For 12 phosphorus-doped crystals I calculated the distance to the site's neighbours, change in volume per atom and substitution energy with PBEsol, using the unnamed code. The results are in the table.

| crystal | crystal structure | defect | mean distance to neighbours (Å) | change in volume (%) | substitution energy (eV) |
|---|---|---|---|---|---|
| TaMoCN | P-6m2 | P-doped, cell of 32 atoms | 2.34 | 3.12 | 1.7 |
| Ge3Sn5 | P-43m | P-doped, cell of 32 atoms | 2.64 | 0.09 | 0.2 |
| InAs | zinc blende | P-doped, cell of 32 atoms | 2.51 | -0.56 | 2.0 |
| GaN | zinc blende | P-doped, cell of 54 atoms | 2.19 | 2.42 | 2.4 |
| Th2SeN2 | I4/mmm | P-doped, cell of 25 atoms | 3.69 | -1.00 | 2.7 |
| Si9Ge | R3m | P-doped, cell of 40 atoms | 2.35 | -0.66 | 0.1 |
| Al2Ga3As5 | R3m | P-doped, cell of 40 atoms | 2.39 | -0.57 | -0.2 |
| CdSiN2 | Pna2_1 | P-doped, cell of 32 atoms | 2.16 | 4.16 | 2.2 |
| TiNbS4 | Cmmm | P-doped, cell of 24 atoms | 2.43 | 0.27 | 1.4 |
| ZnCoPt2O4 | P2/m | P-doped, cell of 32 atoms | 2.17 | 2.87 | 3.4 |
| SiGe4 | I-4m2 | P-doped, cell of 30 atoms | 2.42 | 0.21 | 0.5 |
| Cu2GeSe2S | Cmc2_1 | P-doped, cell of 36 atoms | 2.26 | -0.30 | 0.3 |

The change in volume per atom ranged from -1.00 % for P-doped Th2SeN2 up to 4.16 % for P-doped CdSiN2. The change in volume per atom and the distance to the site's neighbours tended to move in opposite directions: where the change in volume per atom was larger, the distance to the site's neighbours was mostly smaller. One exception was P-doped Ge3Sn5: its change in volume per atom was larger than that of P-doped Si9Ge (0.09 % against -0.66 %), yet its distance to the site's neighbours was larger (2.64 Å against 2.35 Å). I found a further exception in P-doped TiNbS4 compared with P-doped Cu2GeSe2S. The change in volume per atom of P-doped TiNbS4 was larger (0.27 % vs. -0.30 %), but the distance to the site's neighbours of P-doped TiNbS4 was larger (2.43 Å vs. 2.26 Å). I split the table into the 4 crystals that contain nitrogen and the remainder. The mean change in volume per atom was 2.17 % for the first group and 0.17 % for the second.